### Point defects in crystals that contain silicon: defect formation energy, maximum shift of a host atom, density of states near the Fermi level and outward shift of the neighbours

Here are 14 point defects in crystals that contain silicon. Their defect formation energy, maximum shift of a host atom, density of states near the Fermi level and outward shift of the neighbours were calculated with PBE in the unnamed code.

\begin{tabular}{lrrrrrr}
\hline
crystal & crystal structure & defect & defect formation energy (eV) & max. shift of a host atom (Å) & DOS within 0.4 eV of the Fermi level (states/eV per atom) & mean outward shift of neighbours (Å) \\
\hline
Zr2HfTiSi4 & Pm & Hf vacancy, cell of 31 atoms & 3.504 & 0.134 & 0.44 & -0.084 \\
WMoSi3Ge & Amm2 & W vacancy, cell of 35 atoms & 2.812 & 0.168 & 0.15 & -0.051 \\
CoSi2 & fluorite & Co vacancy, cell of 23 atoms & 2.525 & 0.025 & 0.36 & -0.025 \\
Ni3PtSi2Ge2 & Pm & Si-on-Ni antisite (site 1 of 3), cell of 32 atoms & 2.500 & 0.237 & 0.36 & 0.041 \\
NiPdSi & P-62m & Pd-on-Si antisite (next to 3 Ni and 6 Pd), cell of 27 atoms & 2.240 & 0.281 & 0.44 & 0.140 \\
TiNbSiGe & Cm & Ti vacancy, cell of 31 atoms & 2.097 & 0.135 & 0.52 & -0.064 \\
TiVSi2 & Pmmm & Ti vacancy, cell of 31 atoms & 2.085 & 0.130 & 0.72 & -0.079 \\
FeCoSi4 & R-3m & Co vacancy, cell of 23 atoms & 2.069 & 0.072 & 0.55 & 0.017 \\
Ti3TaSi4 & Pmmm & Ti vacancy (site 1 of 3), cell of 31 atoms & 1.994 & 0.156 & 0.61 & -0.086 \\
Ni5Pt3Si8 & Pm & Ni vacancy (site 4 of 5), cell of 31 atoms & 1.782 & 0.251 & 0.30 & -0.063 \\
Pd2Pt2Si3Ge & Pm & Pd vacancy (next to 2 Ge, 4 Pt and 4 Si), cell of 31 atoms & 1.402 & 0.267 & 0.28 & -0.103 \\
CoNi4Si10 & Immm & Si vacancy (next to 4 Ni), cell of 29 atoms & 0.974 & 0.061 & 0.25 & 0.039 \\
Si2GeC & Pmn2\_1 & Si-on-C antisite, cell of 32 atoms & 0.331 & 0.313 & 0.17 & 0.301 \\
Si2GeSnC2 & P3m1 & Si-on-Ge antisite (site 2 of 2), cell of 36 atoms & -0.298 & 0.039 & 0.11 & -0.037 \\
\hline
\end{tabular}

There is no clear relation between the maximum shift of a host atom and the density of states near the Fermi level in this table. The 3 crystals that contain cobalt have a mean maximum shift of a host atom of 0.053 Å, the others 0.192 Å. These are neutral defects. Atoms added or removed are taken from or put into the pure elements.